In the table, 8 crystals that contain fluorine appear with their volume per atom, density, minimum direct gap and effective electron mass. Each value was calculated with optB88-vdW in CP2K 2026.2.

```
crystal,structure,volume per atom (Å³),density (g/cm³),minimum direct gap (eV),electron mass (mₑ)
Sn2AsF,Pmn2_1,26.9,5.118,0.9,0.2
SrF2,fluorite,16.5,4.222,6.8,0.5
KF,rock salt,18.9,2.552,6.3,0.5
AuBiF4,Cmmm,19.2,6.931,0.4,0.7
AuSbF4,Cmmm,18.6,5.870,0.5,0.7
AuAsF4,Cmmm,16.7,5.749,1.0,0.7
SF6,Im-3m,13.5,2.569,5.3,1.0
LiYI2F2,R3m,25.9,4.135,1.4,2.6
```

The effective electron mass did not follow the volume per atom in any clear way here. At one end of the range stood LiYI2F2, with an effective electron mass of 2.6 mₑ, the largest effective electron mass in the table. At the other end stood Sn2AsF, with 0.2 mₑ.